## Point defects in crystals that contain carbon: density of states near the Fermi level and defect formation energy

The table lists the density of states near the Fermi level and defect formation energy of 9 point defects in crystals that contain carbon. All values were calculated with PBEsol in GPAW.

```
crystal   crystal structure                                             defect  DOS within 0.4 eV of the Fermi level (states/eV per atom)  defect formation energy (eV)
Si4GeC                 Imm2                Si-on-Ge antisite, cell of 30 atoms                                                       0.09                         -0.42
SnGeSiC              P6_3mc                Si-on-Sn antisite, cell of 32 atoms                                                       0.11                         -0.06
Ge2PbC3                P3m1  Pb-on-Ge antisite (site 2 of 2), cell of 24 atoms                                                       0.15                          1.78
Ta2NbC3               P-3m1                Ta-on-Nb antisite, cell of 24 atoms                                                       0.32                         -0.04
TiTaNbC3               I4mm                Ti-on-Ta antisite, cell of 30 atoms                                                       0.32                         -0.50
Hf4Al2CN              P-3m1         Hf vacancy (next to 3 C), cell of 31 atoms                                                       0.46                          5.90
Ti2InC             P6_3/mmc                        C vacancy, cell of 31 atoms                                                       0.47                          3.35
Ti8C5                  R-3m          C vacancy (site 3 of 3), cell of 25 atoms                                                       0.57                          2.02
Ti3TlC                Pm-3m                        C vacancy, cell of 34 atoms                                                       0.91                          2.67
```

The defect formation energy and the density of states near the Fermi level tend to go together. A higher defect formation energy mostly comes with a higher density of states near the Fermi level. One exception is the Si-on-Sn antisite in SnGeSiC against the Ti-on-Ta antisite in TiTaNbC3. The Si-on-Sn antisite in SnGeSiC has the higher defect formation energy (-0.06 eV against -0.50 eV). Yet its density of states near the Fermi level is lower: 0.11 states/eV per atom against 0.32 states/eV per atom. Likewise, compare the Hf vacancy in Hf4Al2CN with the C vacancy in Ti8C5. The defect formation energy of the Hf vacancy in Hf4Al2CN is 5.90 eV, and that of the C vacancy in Ti8C5 is 2.02 eV. The higher defect formation energy belongs to the Hf vacancy in Hf4Al2CN. The density of states near the Fermi level of the Hf vacancy in Hf4Al2CN is nevertheless lower, with 0.46 states/eV per atom against 0.57 states/eV per atom. Of all crystals in the table, the C vacancy in Ti3TlC has the highest density of states near the Fermi level, at 0.91 states/eV per atom. The lowest density of states near the Fermi level belongs to the Si-on-Ge antisite in Si4GeC, at 0.09 states/eV per atom. The 3 crystals that contain germanium have a mean density of states near the Fermi level of 0.12 states/eV per atom. The others have a mean of 0.51 states/eV per atom.

Each defect is neutral. The reference for its energy is exchange of atoms with the pure elements.